## Density, maximum zone-centre phonon frequency without LO shift and mean nearest-neighbour distance of crystals that contain hafnium

Each of the 12 crystals that contain hafnium below appears with its density, maximum zone-centre phonon frequency without LO shift and mean nearest-neighbour distance. The values come from calculations with PBE in the unnamed code.

```
crystal,structure,density (g/cm³),"max. phonon at Γ, no LO shift (cm⁻¹)",mean nearest-neighbour distance (Å)
HfPtSi,Pnma,13.7,380.44,2.572
HfMo2,cubic Laves,11.3,329.40,2.831
HfVN2,Pmmn,10.5,663.47,2.146
Hf2Pb2N3F3,Pmmm,9.5,800.61,2.272
Zr2HfN3,P2/m,9.3,505.30,2.274
ZrHf3O8,I-42m,9.1,691.77,2.071
HfCd2O4,Pbam,8.2,631.76,2.147
HfS2,P4_2/nmc,6.5,373.33,2.533
HfSiGe2O8,Pmmm,6.5,874.51,1.894
Sr2ZrHfO6,I4/m,6.4,784.80,2.200
Hf2GeO6,C2,4.6,929.64,1.843
Rb2HfCl6,Fm-3m,3.3,318.30,2.740
```

At the top of the range in maximum zone-centre phonon frequency without LO shift stands Hf2GeO6 with 929.64 cm⁻¹. At the bottom stands Rb2HfCl6 with 318.30 cm⁻¹. As a rule, the crystals with the larger mean nearest-neighbour distance show the lower maximum zone-centre phonon frequency without LO shift. Compare Hf2Pb2N3F3 with HfVN2: the mean nearest-neighbour distance of Hf2Pb2N3F3, 2.272 Å, exceeds that of HfVN2, 2.146 Å, yet the maximum zone-centre phonon frequency without LO shift of Hf2Pb2N3F3, 800.61 cm⁻¹, is higher than the 663.47 cm⁻¹ of HfVN2. Of the crystals in the table, 5 contain oxygen. Their mean maximum zone-centre phonon frequency without LO shift is 782.50 cm⁻¹, against 481.55 cm⁻¹ for the remainder. For Hf2Pb2N3F3 the mean nearest-neighbour distance is 2.272 Å and for Zr2HfN3 it is 2.274 Å, almost the same, but the maximum zone-centre phonon frequency without LO shift reaches 800.61 cm⁻¹ and 505.30 cm⁻¹ respectively.

The calculations say nothing about whether each of these crystals can be made, and some remain purely on paper.